10 sulfur vacancies with their gap between filled and empty levels, maximum shift of a host atom and outward shift of the neighbours, calculated with PBEsol in the unnamed plane-wave code.

| crystal | crystal structure | defect | gap between filled and empty levels (eV) | max. shift of a host atom (Å) | mean outward shift of neighbours (Å) |
|---|---|---|---|---|---|
| Al2H2SO3 | – | S vacancy, sheet, cell of 31 atoms | 2.99 | 1.6 | −1.4 |
| Na6S5O | P31m | S vacancy (site 2 of 3), cell of 35 atoms | 1.18 | 1.2 | −1.2 |
| Zn2Cd3Te3S2 | R3m | S vacancy (next to 3 Cd and 1 Zn), cell of 29 atoms | 0.44 | 0.8 | −0.2 |
| Al2S3 | R-3c | S vacancy, cell of 39 atoms | 1.90 | 0.6 | −0.2 |
| HfSn3SeS7 | R3m | S vacancy (site 1 of 3), cell of 23 atoms | 0.00 | 0.5 | 0.2 |
| Zn3Be2SeS4 | R3m | S vacancy (site 4 of 4), cell of 39 atoms | 0.79 | 0.4 | −0.2 |
| LaSc2S4I | P4/mmm | S vacancy, cell of 31 atoms | 0.00 | 0.4 | 0.2 |
| Sn3Pb3Te2SeS3 | Cm | S vacancy (site 2 of 2), cell of 35 atoms | 0.00 | 0.3 | −0.1 |
| Zr2SN2 | P6_3/mmc | S vacancy, cell of 39 atoms | 0.03 | 0.0 | 0.0 |
| La3SO3 | R-3 | S vacancy, cell of 27 atoms | 0.08 | 0.0 | 0.0 |

Maximum shift of a host atom tends to fall as outward shift of the neighbours rises in this table. The S vacancy in HfSn3SeS7 and the S vacancy in Sn3Pb3Te2SeS3 go against this. The S vacancy in HfSn3SeS7 has the larger outward shift of the neighbours (0.2 Å against −0.1 Å) but a larger maximum shift of a host atom (0.5 Å against 0.3 Å). For the 3 crystals that contain oxygen, the mean maximum shift of a host atom is 0.9 Å, compared with 0.4 Å for the rest.